Minimum optical phonon frequency and elastic constant C11 of crystals of space group F-43m

Each row is one of 16 crystals of space group F-43m, and the columns give its minimum optical phonon frequency and elastic constant C11 as calculated with MACE-MPA-0 using MACE.

```
crystal    min. optical phonon at Γ (cm⁻¹)  C11 (GPa)
LiInAgPd                            102.22       81.2
CuAgPdSn                            101.25       92.4
LiAlPtSn                             90.79       92.5
InNi2Ag                             103.73      108.6
InNi2Au                              97.86      117.4
InMo4S8                              87.31      145.1
AlNi2Au                             113.43      149.7
RbLiTi4O8                           112.18      158.1
AlNiCuRh                            140.99      166.1
CoNi2Sn                             143.05      166.8
TaAlCoAg                             79.16      170.5
NbAlCuPt                             97.21      171.3
CaZnRh4O8                           127.80      173.4
Nb2AlCo                             148.37      194.5
MgAl4PbO8                           138.53      213.9
TaPd5                               −73.71      275.1
```

Start with the extremes: the minimum optical phonon frequency is highest for Nb2AlCo, at 148.37 cm⁻¹, and lowest for TaPd5, at −73.71 cm⁻¹. Knowing the minimum optical phonon frequency of a crystal here tells you little about its elastic constant C11. In this table, a negative frequency stands for an imaginary one, which means the structure is not stable in this form. Keep in mind that such calculations cannot show whether every one of these crystals can be made, and some are known only on paper.